Table of band gaps, calculated with PBEsol in FLEUR MaX-R8.1, covering 18 crystals of space group Fm-3m. Before these runs the structures were relaxed with a different method, r2SCAN. The column of mean atomic mass was worked out from the formulae, not calculated.

```
crystal     mean atomic mass (u)  band gap (eV)
K2AgSbBr6                   78.7           0.68
Tl2SnCl6                    82.2           2.38
Ba2TaInO6                   66.6           4.26
Na3Bi                       69.5           0.00
YMg3                        40.5           0.00
Sr2ZrPbO6                   57.0           2.64
Cs2NaBiCl6                  71.0           3.65
LiScAg2Cl6                  48.0           1.50
Cs2NaVCl6                   55.2           0.00
Cs2AgSbCl6                  70.8           1.20
Cs2TiCl6                    58.5           2.22
RbKCa2F6                    31.9           6.30
Au3Pb                      199.5           0.00
Cs2LiBiCl6                  69.4           3.52
Ca2SiGeO6                   27.7           2.17
Na2AgSbBr6                  75.5           0.65
Rb2AgSbBr6                  88.0           0.70
K2ZrRuO6                    36.6           0.00
```

Sorting by band gap does not put the mean atomic mass in any recognisable order. Moving one element down its group gives Na2AgSbBr6 0.65 eV, K2AgSbBr6 0.68 eV, Rb2AgSbBr6 0.70 eV, a rise in the band gap at every step.